Calculated minimum direct gap and electron affinity for films that contain oxygen

The minimum direct gap and electron affinity shown here for 12 films that contain oxygen come from LDA calculations run in SIESTA. Before these calculations, all structures were relaxed with r2SCAN.

```
crystal         crystal structure    film  minimum direct gap (eV)  electron affinity (eV)
Zn2SiO4(010)                 Pbam  14.0 Å                      2.2                    3.52
Ge2N2O(110)                Cmc2_1  14.8 Å                      2.3                    4.61
YNbO4(001)                   P2/c   7.9 Å                      3.6                    3.84
GeO2(101)                  rutile   4.8 Å                      3.3                    4.97
MgSc2GeO6(010)             P2_1/c  10.6 Å                      3.0                    3.50
TaRhO4(110)                I4_1md   4.7 Å                      0.9                    6.65
SrBi2O6(11-20)              P-31m   5.6 Å                      0.8                    6.36
Ga2O3(100)                   C2/m   6.0 Å                      2.1                    5.23
Au2O3(010)                   Fdd2   9.6 Å                      0.2                    6.70
TiO2(001)                  rutile   4.4 Å                      1.4                    4.10
ZrTiO4(110)                  C2/m  11.0 Å                      3.2                    4.08
Ag2SO4(010)                  Fddd   5.7 Å                      1.4                    5.13
```

Electron affinity and minimum direct gap tend to move in opposite directions here: a larger minimum direct gap mostly comes with a smaller electron affinity. Compared with Zn2SiO4(010), GeO2(101) has the larger minimum direct gap (3.3 eV against 2.2 eV), yet its electron affinity, at 4.97 eV against 3.52 eV, is larger.

Averaged over the 3 crystals that contain germanium, the minimum direct gap is 2.9 eV. For the rest it is 1.8 eV. Minimum direct gap ranges from 0.2 eV for Au2O3(010) to 3.6 eV for YNbO4(001).